Computed volume per atom and density for crystals of space group P3m1 that contain carbon

The table below lists the volume per atom and density of 17 crystals of space group P3m1 that contain carbon, all calculated with SevenNet-l3i5 in SevenNet.

```
crystal     volume per atom (Å³)  density (g/cm³)
SiC5                       7.040             3.46
SiC3                       8.038             3.31
TaVMoC3                   10.286             9.79
TaMoCN                    11.074            11.36
ZrVCN                     11.123             6.28
ZrSi7C8                   11.226             3.55
HfMoCN                    11.292            11.05
HfTaCN                    11.636            13.75
ZrMoCN                    11.861             7.46
ZrSi3C4                   11.995             3.87
Si2Ge3C3                  14.053             4.58
NbSi4Ge2C3                14.082             4.56
Hf3Ti2W3C4                14.279            11.93
SnC                       16.387             6.62
Si2Sn3C3                  16.797             5.54
Si2SnCO8                  17.773             2.45
HfSiSnC                   19.341             7.24
```

The largest volume per atom in the table belongs to HfSiSnC (19.341 Å³), the smallest to SiC5 (7.040 Å³). No clear trend links the volume per atom to the density among the entries listed.

Density follows directly from two quantities: the mean atomic mass and the volume per atom. Dividing the first, in u, by the second, in Å³, and multiplying by 1.6605 gives the density in g/cm³. The mean volume per atom is 17.575 Å³ for the 4 crystals that contain tin and 11.383 Å³ for all other crystals in the table. In volume per atom, ZrSi7C8 and HfMoCN hardly differ (11.226 Å³ against 11.292 Å³). In density, however, they are well apart, at 3.55 g/cm³ and 11.05 g/cm³.